## Lattice parameter a and density of crystals of space group P4mm that contain platinum

The lattice parameter a and density shown here were calculated for 9 crystals of space group P4mm that contain platinum with Quantum ESPRESSO 7.5 at the LDA level. Mean atomic masses are taken from the formulas, not from the calculations.

```
crystal     a (Å)  mean atomic mass (u)  density (g/cm³)
Fe3Ni3Pt2  3.5831                    92            13.06
Co3Ni3Pt2  3.5633                    93            13.61
Al3PtRhRu  3.0041                    80            10.08
Al3NiPtRh  2.9030                    73             9.49
Al3PtRhIr  2.8747                    95            11.84
Ag2Au3Pt   2.8145                   167            17.31
AgAu3PtIr  2.7714                   181            19.15
Au3PtIr2   2.7582                   195            21.12
CuPt       2.7157                   129            16.72
```

Most crystals with a higher mean atomic mass have a smaller lattice parameter a, with some exceptions. Fe3Ni3Pt2 and Al3NiPtRh go against this. Fe3Ni3Pt2 has the higher mean atomic mass (92 u against 73 u), yet its lattice parameter a, 3.5831 Å, is larger than that of Al3NiPtRh, 2.9030 Å. No crystal in the table exceeds the lattice parameter a of Fe3Ni3Pt2, 3.5831 Å, and none falls below that of CuPt, 2.7157 Å. As LDA usually gives volumes a little below measured values, the densities are expected to be slightly too high.